**Films that contain oxygen: surface energy and mean nearest-neighbour distance**

We calculated the surface energy and mean nearest-neighbour distance of 17 films that contain oxygen with rigid-ion Morse, using LAMMPS 22 Jul 2025, and list them in the table.

```
crystal       crystal structure    film  surface energy (J/m²)  mean nearest-neighbour distance (Å)
SiO2(0001)               P3_221   9.1 Å                   2.58                               1.5460
Al2O3(110)                 C2/m   5.7 Å                   2.60                               1.7287
TiGeO4(100)              Pmn2_1   8.7 Å                   2.22                               1.8119
SnSiO4(010)                Cmmm  12.7 Å                   1.94                               1.8220
MgTiO3(0001)                R-3   9.4 Å                   2.23                               1.8451
BaGeO3(001)          P2_12_12_1   6.4 Å                   0.50                               1.9007
MgZn2O3(010)               Imm2   9.7 Å                   1.28                               1.9331
MgZn3O4(010)                 Cm   8.2 Å                   1.27                               1.9371
ZnSnO3(001)                C2/m  18.0 Å                   1.07                               1.9592
LiFeO2(001)            I4_1/amd   8.4 Å                   2.21                               1.9960
SnO2(100)                  I4/m  10.8 Å                   1.26                               2.0100
MgO(10-10)             P6_3/mmc  18.1 Å                   1.08                               2.0156
ZrO2(001)                  Pnma  19.4 Å                   0.93                               2.0411
MgZn4O5(110)             I4/mmm   8.5 Å                   1.03                               2.0773
Ba2ZnO3(001)               C2/c  12.4 Å                   0.91                               2.1897
MnO(001)              rock salt  13.3 Å                   0.96                               2.2190
BaO(001)              rock salt   8.2 Å                   0.58                               2.7506
```

The largest mean nearest-neighbour distance belongs to BaO(001) (2.7506 Å) and the smallest to SiO2(0001) (1.5460 Å). On the whole, the surface energy is lower where the mean nearest-neighbour distance is larger, although the rule is not strict. MgO(10-10) and BaGeO3(001) provide a counterexample. The mean nearest-neighbour distance of MgO(10-10) is larger (2.0156 Å against 1.9007 Å), but the surface energy of MgO(10-10) is higher (1.08 J/m² against 0.50 J/m²). The comparison of LiFeO2(001) with SnO2(100) shows that a similar mean nearest-neighbour distance (1.9960 Å and 2.0100 Å) does not imply a similar surface energy (2.21 J/m² and 1.26 J/m²).